Calculated values of the maximum shift of a host atom and outward shift of the neighbours follow for 6 point defects in crystals that contain yttrium. The method is PET-MAD-S 1.6, and the program is UPET 0.3.1.

| crystal | crystal structure | defect | max. shift of a host atom (Å) | mean outward shift of neighbours (Å) |
|---|---|---|---|---|
| YGa3Pt | I-4m2 | Pt-on-Ga antisite (5-fold site), cell of 25 atoms | 0.304 | 0.014 |
| YAg | CsCl type | Y-on-Ag antisite, cell of 32 atoms | 0.149 | 0.127 |
| YAuPb | half-Heusler | Y-on-Pb antisite, cell of 24 atoms | 0.126 | -0.126 |
| YSc2N3 | P2/m | N vacancy (site 2 of 4), cell of 23 atoms | 0.123 | 0.075 |
| YGa5Co | P4/mmm | Ga-on-Co antisite, cell of 28 atoms | 0.118 | 0.118 |
| LaY3P4 | I4/mmm | La-on-Y antisite (site 1 of 2), cell of 32 atoms | 0.078 | 0.064 |

For these crystals, the outward shift of the neighbours gives no clear indication of the maximum shift of a host atom. In the table, the Pt-on-Ga antisite in YGa3Pt has the largest maximum shift of a host atom, at 0.304 Å, and the La-on-Y antisite in LaY3P4 has the smallest maximum shift of a host atom, at 0.078 Å.